**Densities of states near the Fermi level across crystals of three elements**

Below are calculated values of the densities of states near the Fermi level for 7 crystals of three elements. The method throughout was WC, run in GPAW. These runs used structures relaxed previously with PBE. No calculation was needed for the mean atomic mass, which is fixed by the formula.

| crystal | mean atomic mass (u) | DOS within 0.2 eV of the Fermi level (states/eV per atom) |
|---|---|---|
| BaCa3S (Pm-3m) | 57.92 | 1.0 |
| YGa5Co (P4/mmm) | 70.92 | 0.3 |
| TiCr2Ga6 (C222) | 63.36 | 0.9 |
| Ca6AlAu (C2/m) | 58.05 | 1.0 |
| NiAg2Sn (Pm) | 98.29 | 0.4 |
| TaNbS5 (Pm) | 62.02 | 0.6 |
| LaCeH6 (R-3m) | 35.63 | 1.1 |

By and large, the density of states near the Fermi level falls as the mean atomic mass rises. Crystals whose mean atomic mass is higher tend to have a density of states near the Fermi level that is lower. Compare TiCr2Ga6 and TaNbS5. Although TiCr2Ga6 has the higher mean atomic mass (63.36 u, with 62.02 u for TaNbS5), its density of states near the Fermi level is higher, at 0.9 states/eV per atom against 0.6 states/eV per atom. The density of states near the Fermi level is highest for LaCeH6 (1.1 states/eV per atom) and lowest for YGa5Co (0.3 states/eV per atom).